Calculated density and volume per atom are given for 16 crystals of space group P-3m1 that contain nitrogen. The calculations were done with PBE in VASP. No calculation gives the mean atomic mass. It is read from the formula. The volumes from PBE are usually slightly too large compared with measured values. This makes the densities slightly too low.

```
crystal	density (g/cm³)	volume per atom (Å³)	mean atomic mass (u)
ScB2N3	4.1	7.4	18.1
Be2WN3	7.9	8.6	40.6
HfAl5N6	6.1	9.0	33.1
ScAl2N3	4.1	9.5	23.5
Ga2InN3	7.6	10.8	49.4
V2SiN2	4.8	11.0	31.6
Zr2AlN3	6.3	11.0	41.9
Zn2SnN3	7.2	11.2	48.6
ZrNb2N3	7.9	11.2	53.2
HfN	13.7	11.7	96.2
Zn2GeN2	6.1	12.7	46.3
ScGa2N3	4.9	12.7	37.7
YNbN2	6.8	12.8	52.5
AlGa3N2	4.6	15.9	44.0
LaYN2	6.3	16.8	64.0
LaAl3N2	3.5	19.8	41.3
```

- At the top of the range in density stands HfN, with 13.7 g/cm³. At the bottom stands LaAl3N2, with 3.5 g/cm³.
- On the whole, the density is higher in crystals whose mean atomic mass is higher. The trend is not without exceptions.
- Against this tendency, the density of LaYN2 (6.3 g/cm³) is lower than that of Be2WN3 (7.9 g/cm³), although LaYN2 has a higher mean atomic mass (64.0 u against 40.6 u).
- LaYN2 is less dense than Be2WN3, although its atoms are heavier. This is explained by the room they take up. The volume per atom is 16.8 Å³ for LaYN2, against 8.6 Å³ for Be2WN3. Since density is mean atomic mass divided by volume per atom, the larger volume accounts for the difference.
- The mean atomic mass is almost equal for Be2WN3 (40.6 u) and LaAl3N2 (41.3 u). The density, however, is 7.9 g/cm³ for Be2WN3 and 3.5 g/cm³ for LaAl3N2.
- Averaged over the 3 crystals that contain scandium, the density is 4.4 g/cm³. Averaged over the others, it is 6.8 g/cm³.